### Table of mean nearest-neighbour distances for crystals that contain silicon

For 20 crystals that contain silicon, the table shows the mean nearest-neighbour distances. These were obtained from PBEsol calculations in VASP. The mean atomic mass is not a result of the calculations. It follows from the formula.

```
crystal            mean atomic mass (u)  mean nearest-neighbour distance (Å)
Y2Si2O7 (P2_1/c)                   31.5                                 1.75
HfSiC2 (Cm)                        57.6                                 1.97
Nb6Si2CO3 (C2)                     56.1                                 2.26
Fe4Si3Ge (R3)                      47.5                                 2.28
Ni4SiGe (Pmc2_1)                   55.9                                 2.32
NiPd3Ru2Si3 (Pm)                   73.8                                 2.35
Si14GeSn (Amm2)                    36.5                                 2.36
Ni3Si (Fm-3m)                      51.0                                 2.39
Si5Ge4Sn (R3m)                     55.0                                 2.41
HfTiNiSi2 (I-4m2)                  68.2                                 2.46
Ru2Si (P6_3/mmc)                   76.7                                 2.47
SiGePb (C2)                       102.6                                 2.49
ZrNbSi2 (Pm)                       60.1                                 2.54
ZrPtSi (Pnma)                     104.8                                 2.56
Ti2V2Si3Ge (Fmm2)                  44.3                                 2.58
TiAlSi (Amm2)                      34.3                                 2.59
ScAuSi (P-6m2)                     90.0                                 2.60
ZrTiSiGe (Pmm2)                    60.0                                 2.69
Mg3Si (P6_3/m)                     25.2                                 2.73
La5Si3 (P6_3/mcm)                  97.4                                 3.09
```

At the top of the range in mean nearest-neighbour distance stands La5Si3, with 3.09 Å. At the bottom stands Y2Si2O7, with 1.75 Å. For these crystals, the mean atomic mass and the mean nearest-neighbour distance appear unrelated.